Listed below are 10 crystals that contain fluorine together with their birefringence and shear modulus, as obtained from calculations with PBE in the unnamed plane-wave code.

```
crystal    structure  birefringence, extraordinary less ordinary index  shear modulus (GPa)
YSc2F9         P-3m1                                             0.000                 35.8
Li2SnF6        P-31m                                             0.005                 33.0
CdF2        fluorite                                             0.000                 26.4
SrClF         P4/nmm                                            -0.018                 22.7
PbF2        fluorite                                             0.000                 22.6
BaClF         P4/nmm                                            -0.011                 18.0
Pb2BrClF2       P4mm                                            -0.193                 14.1
KTlSnF6         P3m1                                            -0.026                  6.2
RbTlSnF6        P3m1                                            -0.029                  6.0
CsTlSnF6        P3m1                                            -0.066                  5.7
```

The crystals YSc2F9 and CsTlSnF6 mark the two ends of the range in shear modulus, with 35.8 GPa and 5.7 GPa, respectively. In general, the shear modulus is higher where the birefringence is higher. Against this tendency, RbTlSnF6 has a higher birefringence than Pb2BrClF2 (-0.029 and -0.193) but a lower shear modulus (6.0 GPa and 14.1 GPa). A comparison of group means shows that the 3 crystals that contain thallium average 6.0 GPa in shear modulus, and the others 24.7 GPa.